Calculated net spin moment per atom and formation energy for crystals of space group Pmn2_1

We calculated the net spin moment per atom and formation energy of 11 crystals of space group Pmn2_1 with PBEsol, using GPAW 26.7.0. The results are summarized in the table.

| crystal | net moment per atom (μB) | formation energy (eV/atom) |
|---|---|---|
| Fe3NiAs2 | 0.67 | −0.14 |
| MoSnO4 | 0.33 | −1.77 |
| FeBiBr | 0.72 | 0.00 |
| MgCuO2 | 0.20 | −1.47 |
| HfNb2MnP2 | 0.30 | −0.82 |
| Mn2GaB | 0.95 | −0.06 |
| VSO | 0.24 | −1.50 |
| LaYV2O6 | 0.40 | −2.98 |
| Fe3NiP2 | 0.62 | −0.58 |
| Mn2AsP | 0.73 | −0.50 |
| TiTaO4 | 0.06 | −2.90 |

The formation energy is highest for FeBiBr and lowest for LaYV2O6, with values of 0.00 eV/atom and −2.98 eV/atom. On the whole, the net spin moment per atom and the formation energy rise together: a larger net spin moment per atom mostly goes with a higher formation energy. Compare LaYV2O6 with MgCuO2: the net spin moment per atom is 0.40 μB for LaYV2O6 and 0.20 μB for MgCuO2, so LaYV2O6 has the larger net spin moment per atom. Its formation energy, however, is lower, −2.98 eV/atom against −1.47 eV/atom. The 5 crystals that contain oxygen have a mean formation energy of −2.12 eV/atom, while the others have a mean of −0.35 eV/atom.